This brief covers 11 silicon-doped crystals. For each, it gives density of states near the Fermi level and distance to the site's neighbours. The values come from r2SCAN calculations run in the unnamed plane-wave code.

\begin{tabular}{lrrrr}
\hline
crystal & crystal structure & defect & DOS within 0.4 eV of the Fermi level (states/eV per atom) & mean distance to neighbours (Å) \\
\hline
Ga5AsP2N2 & R3m & Si-doped, cell of 30 atoms & 0.11 & 2.3849 \\
AlPd & P2\_13 & Si-doped, cell of 32 atoms & 0.20 & 2.5618 \\
Ga5Pd & I4/mcm & Si-doped, cell of 24 atoms & 0.23 & 2.4287 \\
Al3Cu2 & P-3m1 & Si-doped, cell of 30 atoms & 0.24 & 2.4570 \\
Zr3CN2 & C2/m & Si-doped, cell of 24 atoms & 0.29 & 2.4665 \\
NbAlRu2 & Heusler & Si-doped, cell of 32 atoms & 0.29 & 2.6364 \\
Nb5C2N3 & P-6m2 & Si-doped, cell of 40 atoms & 0.44 & 2.3954 \\
Zr5Ge3 & P6\_3/mcm & Si-doped, cell of 32 atoms & 0.49 & 2.9433 \\
YCo2Ge2 & I4/mmm & Si-doped, cell of 25 atoms & 0.56 & 2.3067 \\
MnRhSb & half-Heusler & Si-doped, cell of 24 atoms & 0.58 & 2.4806 \\
Fe & bcc & Si-doped, cell of 32 atoms & 0.70 & 2.4744 \\
\hline
\end{tabular}

Si-doped Zr5Ge3 has the largest distance to the site's neighbours in the table: 2.9433 Å. Si-doped YCo2Ge2 has the smallest: 2.3067 Å. There is no clear pattern between the distance to the site's neighbours and the density of states near the Fermi level in this data.